The table below holds 12 films that contain germanium. Its columns give the mean nearest-neighbour distance and density of states near the Fermi level. The values come from calculations with PBEsol in Quantum ESPRESSO 7.5.

| crystal | crystal structure | film | mean nearest-neighbour distance (Å) | DOS within 0.2 eV of the Fermi level (states/eV per atom) |
|---|---|---|---|---|
| WMoSi2Ge2(100) | C2/m | 4.0 Å | 2.5227 | 1.024 |
| La5Al3Ge5Sn2(110) | – | 8 Å, Sn at the surface | 2.6963 | 0.478 |
| Ni2SiGe(001) | P2_1/m | 17.0 Å | 2.2879 | 0.349 |
| NiPtGe2(100) | Pmn2_1 | 7.2 Å | 2.3814 | 0.473 |
| Si3Ge2C(100) | I-4m2 | 5.4 Å | 2.1616 | 0.421 |
| TiWGe(10-10) | P-62m | 12.1 Å | 2.5424 | 0.780 |
| Hf3Ge2(100) | P4/mbm | 7.1 Å | 2.6819 | 1.074 |
| LaPd2Ge2(100) | I4/mmm | 8.7 Å | 2.5987 | 0.626 |
| Hf2Ge(101) | I4/mcm | 6.1 Å | 2.7272 | 0.949 |
| PdPtGe2(010) | Pmc2_1 | 6.1 Å | 2.4470 | 0.485 |
| Ni3SiGe2(100) | – | 8 Å, Si at the surface | 2.3056 | 0.539 |
| AlNi3Ge2(100) | – | 8 Å, Al at the surface | 2.3369 | 0.564 |

The density of states near the Fermi level is highest for Hf3Ge2(100) (1.074 states/eV per atom). It is lowest for Ni2SiGe(001) (0.349 states/eV per atom). A larger mean nearest-neighbour distance usually means a higher density of states near the Fermi level in this table. The link is a tendency, not an exact one. Compare La5Al3Ge5Sn2(110) with WMoSi2Ge2(100). The mean nearest-neighbour distance of La5Al3Ge5Sn2(110) is larger, 2.6963 Å against 2.5227 Å. But the density of states near the Fermi level of La5Al3Ge5Sn2(110) is lower, 0.478 states/eV per atom against 1.024 states/eV per atom. Likewise, compare NiPtGe2(100) with Ni3SiGe2(100). The mean nearest-neighbour distance of NiPtGe2(100) is 2.3814 Å, and that of Ni3SiGe2(100) is 2.3056 Å. The larger mean nearest-neighbour distance belongs to NiPtGe2(100). The density of states near the Fermi level of NiPtGe2(100) is nevertheless lower, with 0.473 states/eV per atom against 0.539 states/eV per atom. The 4 crystals that contain nickel have a mean density of states near the Fermi level of 0.481 states/eV per atom. The others have a mean of 0.730 states/eV per atom. La5Al3Ge5Sn2(110) and Hf3Ge2(100) have nearly the same mean nearest-neighbour distance: 2.6963 Å and 2.6819 Å. Their density of states near the Fermi level differs clearly: 0.478 states/eV per atom against 1.074 states/eV per atom.